Calculated density and lattice parameter c for crystals of the NiAs type

We calculated the density and lattice parameter c of 7 crystals of the NiAs type with LDA, using VASP. The table shows the results.

\begin{tabular}{lrr}
\hline
crystal & density (g/cm³) & c (Å) \\
\hline
NiAg & 10.5 & 8.567 \\
InI & 5.4 & 8.532 \\
TiP & 4.4 & 5.924 \\
MoC & 8.8 & 5.662 \\
InN & 8.5 & 5.592 \\
MoSb & 8.8 & 5.181 \\
FeS & 6.3 & 4.977 \\
\hline
\end{tabular}

Comparing the lattice parameter c with the density across the table reveals no clear pattern. With a lattice parameter c of 8.567 Å, NiAg is very close to InI (8.532 Å), but its density of 10.5 g/cm³ differs clearly from the 5.4 g/cm³ of InI. The highest density belongs to NiAg, at 10.5 g/cm³, while TiP has the lowest, at 4.4 g/cm³.